Table of shear modulus and longitudinal speed of sound for crystals that contain zirconium

This table gives shear modulus and longitudinal speed of sound for 11 crystals that contain zirconium. Calculations done in VASP at the PBEsol level.

| crystal | structure | shear modulus (GPa) | longitudinal speed of sound (km/s) |
|---|---|---|---|
| ZrTiN2 | R-3m | 170.2 | 8.75 |
| Zr4PN3 | Pm-3m | 131.0 | 7.60 |
| ZrGeO4 | I4_1/a | 92.1 | 7.56 |
| ZrCo2Si2 | I4/mmm | 117.8 | 7.30 |
| ZrSnO3 | cubic perovskite | 77.1 | 6.70 |
| Zr2CN4 | P-3m1 | 33.5 | 6.69 |
| Zr2AlRu3 | P-3m1 | 93.3 | 6.05 |
| ZrZn2 | cubic Laves | 58.4 | 5.06 |
| ZrTaV4 | F-43m | 17.0 | 4.84 |
| ZrCoBi | half-Heusler | 69.4 | 4.69 |
| ZrS2 | Fd-3m | 28.2 | 4.58 |

For longitudinal speed of sound, ZrTiN2 is at the top with 8.75 km/s and ZrS2 at the bottom with 4.58 km/s. Shear modulus and longitudinal speed of sound tend to rise together here. There are exceptions. Compare Zr2AlRu3 and ZrSnO3. Zr2AlRu3 has the higher shear modulus, 93.3 GPa against 77.1 GPa. But its longitudinal speed of sound is lower, 6.05 km/s against 6.70 km/s. The 3 crystals that contain nitrogen average 7.68 km/s in longitudinal speed of sound. The others average 5.85 km/s.